Ionisation energy and effective electron mass across single layers

For 10 single layers we have calculated the ionisation energy and effective electron mass with PBE, and the runs were done in CP2K. The results are tabulated below. Before these calculations, all structures were relaxed with PBEsol.

```
crystal,ionisation energy (eV),electron mass (mₑ)
BiSbTe3,5.13,0.096
As4Se5S,5.31,0.109
Sb4Se5S,5.39,0.124
GaSbSe2S,5.49,0.346
SiGe5P6,5.90,0.266
Bi4Se5S,5.98,0.122
SbCl3,7.27,0.727
AsCl3,7.34,0.678
BiCl3,7.84,0.741
InCl3,8.19,0.771
```

Taken across the table, the crystals with the higher ionisation energy mostly show the larger effective electron mass too. Compare Bi4Se5S and GaSbSe2S. Although Bi4Se5S has the higher ionisation energy (5.98 eV, with 5.49 eV for GaSbSe2S), its effective electron mass is smaller, at 0.122 mₑ against 0.346 mₑ. Taking only the 4 crystals that contain chlorine gives a mean ionisation energy of 7.66 eV. The rest of the table gives 5.53 eV.